Computed transverse speed of sound and minimum direct gap of crystals of space group R-3

For 10 crystals of space group R-3 I computed transverse speed of sound and minimum direct gap at the PBEsol level in VASP 6.6.1. The table gives the values.

| crystal | transverse speed of sound (km/s) | minimum direct gap (eV) |
|---|---|---|
| CsAlC2O6 | 3.021 | 4.8 |
| ScAlO3 | 4.982 | 4.6 |
| LiTaO3 | 2.322 | 4.4 |
| CaPbC2O6 | 2.367 | 4.2 |
| La2CdSiO6 | 2.509 | 4.1 |
| Mg6WSeO12 | 4.026 | 3.0 |
| SnPbO3 | 1.770 | 3.0 |
| NaSbO3 | 2.774 | 2.9 |
| AlGaIn2O6 | 3.609 | 2.0 |
| MgSiSe3 | 2.636 | 1.0 |

I find the largest minimum direct gap for CsAlC2O6 (4.8 eV) and the smallest for MgSiSe3 (1.0 eV). Comparing the transverse speed of sound with the minimum direct gap, I find no consistent pattern.